# Density and volume per atom of elemental crystals

For 18 elemental crystals the density and volume per atom were computed with CHGNet 0.3.0, using the chgnet package, and the results are listed below.

| crystal | structure | density (g/cm³) | volume per atom (Å³) |
|---|---|---|---|
| Li | bcc | 0.583 | 19.8 |
| Be | hcp | 1.851 | 8.1 |
| Ir | hcp | 21.910 | 14.6 |
| Mo | fcc | 9.857 | 16.2 |
| Gd | hcp | 7.897 | 33.1 |
| Si | C2/m | 2.168 | 21.5 |
| Hf | P6/mmm | 13.394 | 22.1 |
| Ni | fcc | 9.066 | 10.8 |
| C | Cmcm | 3.194 | 6.2 |
| C | diamond | 3.499 | 5.7 |
| Zn | hcp | 7.067 | 15.4 |
| Lu | hcp | 9.732 | 29.9 |
| Cd | hcp | 8.248 | 22.6 |
| Sb | P4/mmm | 6.687 | 30.2 |
| Co | Fmmm | 8.908 | 11.0 |
| C | P4_32_12 | 3.373 | 5.9 |
| In | I4/mmm | 6.871 | 27.7 |
| Y | hcp | 4.486 | 32.9 |

- At the top end of the volume per atom column sits Gd with 33.1 Å³. At the bottom end sits C (diamond) with 5.7 Å³.
- I could not see any consistent connection between the densities and the volumes per atom in this set.
- Keep in mind that density is just the mean atomic mass divided by the volume per atom. If the mass is in u and the volume in Å³, a factor of 1.6605 gives g/cm³.
- Mo and Lu almost match in density (9.857 g/cm³, 9.732 g/cm³), and still the volume per atom separates them clearly (16.2 Å³, 29.9 Å³).
- The 3 crystals that contain carbon have a mean volume per atom of 5.9 Å³, while the rest average 21.1 Å³.